### Calculated elastic constant C12, elastic constant C13 and longitudinal speed of sound for crystals of space group I-42m

Here are 9 crystals of space group I-42m with their elastic constant C12, elastic constant C13 and longitudinal speed of sound. The values come from PET-OMAD-S calculations run in UPET 0.3.1.

| crystal | C12 (GPa) | C13 (GPa) | longitudinal speed of sound (km/s) |
|---|---|---|---|
| Rb3TaO8 | 33.1 | 20.3 | 3.162 |
| ZnCu2GeTe4 | 44.7 | 44.9 | 3.723 |
| AlCd2AgSe4 | 47.5 | 47.2 | 3.773 |
| CdAg2SiSe4 | 48.1 | 49.7 | 3.696 |
| Zn4TeSeS2 | 53.8 | 50.4 | 4.522 |
| Ag3AsS4 | 57.6 | 55.7 | 3.979 |
| ZnCu2GeSe4 | 56.4 | 56.2 | 4.254 |
| ZnCu2GeS4 | 69.8 | 69.1 | 5.298 |
| GaAl3N4 | 147.7 | 148.0 | 9.196 |

There is a general tendency for the elastic constant C13 to be higher where the longitudinal speed of sound is higher, with some exceptions. A case that breaks the pattern is ZnCu2GeTe4. Its longitudinal speed of sound is higher than that of CdAg2SiSe4 (3.723 km/s vs. 3.696 km/s), and still its elastic constant C13 is lower, 44.9 GPa against 49.7 GPa for CdAg2SiSe4. The highest longitudinal speed of sound here belongs to GaAl3N4, at 9.196 km/s. The lowest longitudinal speed of sound belongs to Rb3TaO8, at 3.162 km/s. The series ZnCu2GeS4 5.298 km/s, ZnCu2GeSe4 4.254 km/s, ZnCu2GeTe4 3.723 km/s swaps one element for the next one down its group, and each swap lowers the longitudinal speed of sound.